Computed density, formation energy, minimum optical phonon frequency and elastic constant C33 of crystals of space group P3m1

For 9 crystals of space group P3m1, the following table gives the density, formation energy, minimum optical phonon frequency and elastic constant C33. These values come from calculations with SevenNet-0, carried out in SevenNet 0.13.0.

| crystal | density (g/cm³) | formation energy (eV/atom) | min. optical phonon at Γ (cm⁻¹) | C33 (GPa) |
|---|---|---|---|---|
| TiNbCN | 6.41 | −0.817 | 132 | 597 |
| CoNiMoSi6 | 5.08 | −0.427 | 83 | 276 |
| Al2NiCu | 5.41 | −0.132 | 99 | 234 |
| Zn5HgO6 | 6.51 | −1.232 | 21 | 208 |
| Zn3SnO4 | 5.66 | −1.319 | 28 | 156 |
| AlGa2SbP2 | 4.18 | −0.338 | 53 | 115 |
| Al2SbAs | 3.90 | −0.315 | 67 | 109 |
| In2CuAg | 8.08 | 0.110 | 33 | 74 |
| In2Au3SnBi3 | 10.42 | −0.134 | 20 | 60 |

If we order the crystals by minimum optical phonon frequency, we see that those with a higher minimum optical phonon frequency mostly also have a higher elastic constant C33, though not in every case. A counterexample is provided by Al2SbAs, whose minimum optical phonon frequency of 67 cm⁻¹ is higher than the 21 cm⁻¹ of Zn5HgO6, while its elastic constant C33 (109 GPa) is nevertheless lower than the 208 GPa of Zn5HgO6. The elastic constant C33 ranges from 60 GPa for In2Au3SnBi3 up to 597 GPa for TiNbCN, so these two crystals mark the lowest and the highest elastic constant C33 in the table.